# A table of computed Fermi velocity and transverse speed of sound for crystals that contain tantalum

We calculated the Fermi velocity and transverse speed of sound of 14 crystals that contain tantalum with PBEsol. The runs were done in the unnamed plane-wave code. The table below collects the results.

```
crystal    structure  mean Fermi velocity (×10⁵ m/s)  transverse speed of sound (km/s)
Ta2CoNi         Pmmm                             4.0                               2.0
ZrTaN2         P-6m2                             4.6                               3.9
TiTaAl2         Pmmm                             4.2                               3.1
Ta2AlCu       P4/mmm                             3.6                               2.4
Ta2Nb      CdI2 type                             3.9                               2.1
TaWC             R3m                             5.2                               2.5
TaAlN2          P3m1                             3.2                               3.0
Ta2AsP         P-6m2                             3.2                               3.2
TaWGe           I4mm                             4.7                               2.3
TaAl2Rh       P4/mmm                             5.0                               2.9
TaNbRuW        F-43m                             3.3                               2.9
TaCuRu2      Heusler                             3.0                               2.5
TaC      zinc blende                             7.0                               2.7
TaIrWMo        F-43m                             3.7                               2.3
```

In this set, the Fermi velocity does not follow the transverse speed of sound in any clear way. At 3.9 km/s, ZrTaN2 shows the highest transverse speed of sound of the set. Ta2CoNi shows the lowest, with 2.0 km/s.